**Outward shift of the neighbours and defect formation energy of point defects in crystals that contain vanadium**

The following 16 point defects in crystals that contain vanadium were calculated with PET-MAD-S 1.6 in UPET, and the table reports their outward shift of the neighbours and defect formation energy.

```
crystal   crystal structure                                                                                       defect  mean outward shift of neighbours (Å)  defect formation energy (eV)
TiVC2                  R-3m                                                                  V vacancy, cell of 27 atoms                                  0.02                          6.23
ZrVP                   Pnma                                                            V-on-P antisite, cell of 24 atoms                                  0.03                          4.56
TaNbVC3                P3m1                                                                 Nb vacancy, cell of 23 atoms                                 -0.01                          4.52
V2C               CdI2 type                       V vacancy, +2.25% biaxial strain in the (0001) plane, cell of 26 atoms                                  0.04                          3.69
VWSi2Ge2               Amm2                                                           Si-on-W antisite, cell of 36 atoms                                  0.05                          3.65
V2AlC              P6_3/mmc                                                                  V vacancy, cell of 31 atoms                                 -0.01                          3.54
Ta2V                 I4/mmm                                                                 Ta vacancy, cell of 26 atoms                                 -0.03                          3.34
HfTiVN3                P3m1                                                                 Ti vacancy, cell of 23 atoms                                  0.05                          2.91
V                       bcc                                                                  V vacancy, cell of 31 atoms                                 -0.12                          2.62
VW2N3                  Amm2                                            N vacancy (next to 4 V and 2 W), cell of 29 atoms                                  0.02                          2.05
TiVRuC                P-3m1                                                    C vacancy (next to 6 V), cell of 31 atoms                                  0.05                          1.93
V2RuMo              Heusler                                                          Mo-on-Ru antisite, cell of 32 atoms                                 -0.02                          0.40
Ta2VC3                P-3m1                                                           V-on-Ta antisite, cell of 24 atoms                                 -0.04                          0.37
V5Mo                  P-3m1                                                           V-on-Mo antisite, cell of 36 atoms                                  0.02                          0.00
ZrVC2                P4/mmm  C vacancy (next to 4 V and 2 Zr), +1.5% biaxial strain in the (001) plane, cell of 31 atoms                                  0.16                         -0.17
TiVSi2                 Pmmm                                                           Ti-on-V antisite, cell of 32 atoms                                  0.05                         -0.46
```

The defect formation energies range from -0.46 eV for the Ti-on-V antisite in TiVSi2 to 6.23 eV for the V vacancy in TiVC2. No clear relation between the defect formation energy and the outward shift of the neighbours is apparent in this table.

Each defect is neutral, and its energy is stated for atoms exchanged with the pure elements.